Density and elastic constant C12 of crystals that contain germanium

The table below collects the density and elastic constant C12 for 15 crystals that contain germanium, computed with SevenNet-0 in SevenNet 0.13.0. Calculations like these do not tell us whether every one of these crystals can actually be made, and some exist only on paper.

\begin{tabular}{lrr}
\hline
crystal & density (g/cm³) & C12 (GPa) \\
\hline
Ca3GeP (Pm-3m) & 2.4 & 13.8 \\
InGe (zinc blende) & 5.1 & 37.1 \\
Si2Ge3Sn3 (P3m1) & 4.8 & 37.2 \\
CdGeAs2 (I-42d) & 5.3 & 44.9 \\
TaGe (rock salt) & 12.1 & 52.4 \\
Mg4GeSnO8 (P3m1) & 4.1 & 74.7 \\
ZrHfGe2O8 (I-4m2) & 6.2 & 82.7 \\
MgGeO3 (R32) & 4.8 & 130.5 \\
TiPtGe (half-Heusler) & 9.7 & 130.6 \\
CoRuSiGe (P4mm) & 8.7 & 149.3 \\
TiNi8Si6Ge (R3) & 6.6 & 165.7 \\
Ti3Ir3Si2Ge (P-6) & 10.4 & 174.4 \\
NiIrSiGe (P4mm) & 10.6 & 190.4 \\
Co4GePb (P-6m2) & 10.7 & 307.9 \\
Ru4SiGe (P-6m2) & 10.1 & 311.2 \\
\hline
\end{tabular}

There's a trend here: go to a higher density and the elastic constant C12 tends to be higher too. One exception is TaGe against TiNi8Si6Ge: TaGe has the higher density (12.1 g/cm³ against 6.6 g/cm³), yet its elastic constant C12 is lower, 52.4 GPa against 165.7 GPa. Here's one grouping: 3 crystals that contain oxygen, with a mean density of 5.0 g/cm³, and the others, with a mean of 8.0 g/cm³.